Calculated band gaps for crystals that contain zirconium

For 18 crystals that contain zirconium I have put together the band gaps below. None of these numbers are measured. They come from HSE06 calculations run in VASP. The structures were not relaxed with the same method. That step had been done with PBE+D3(BJ) beforehand. The mean atomic mass is not a result of the calculations. It follows directly from the formula.

```
crystal            mean atomic mass (u)  band gap (eV)
ZrP2H2O6 (P-3m1)                  22.83            6.1
ZrSb2H2O6 (P-3m1)                 39.34            4.8
ZrTe2O8 (P-3m1)                   43.13            4.4
ZrHf2TiCl16 (P1)                  53.16            3.8
Zr2BrN2Cl (R3m)                   54.30            2.6
ZrTiI8 (P2)                      115.43            1.9
ZrHf3S8 (P2/m)                    73.60            1.5
Zr2PtSnS8 (C2/m)                  62.73            1.3
ZrSn2Se2S4 (P3m1)                 68.31            1.2
ZrSe2 (P4_2/nmc)                  83.06            1.2
Zr4HfSe5S5 (P3m1)                 73.24            0.8
ZrHfSe4 (P-3m1)                   97.60            0.8
ZrHfSe4 (P2/m)                    97.60            0.7
ZrSiS (P4/nmm)                    50.46            0.0
ZrWSe3S (P3m1)                    90.67            0.0
ZrPt2Se6 (P-3m1)                 106.13            0.0
Zr2I3Br3 (Pm)                    100.36            0.0
ZrHfTiTe6 (R3)                   120.35            0.0
```

The mean atomic mass and the band gap mostly move in opposite directions here, with a higher mean atomic mass usually meaning a smaller band gap. Compare ZrTiI8 with ZrSiS: the mean atomic mass is 115.43 u for ZrTiI8 and 50.46 u for ZrSiS, so ZrTiI8 has the higher mean atomic mass. Even so, its band gap of 1.9 eV is larger than the 0.0 eV of ZrSiS.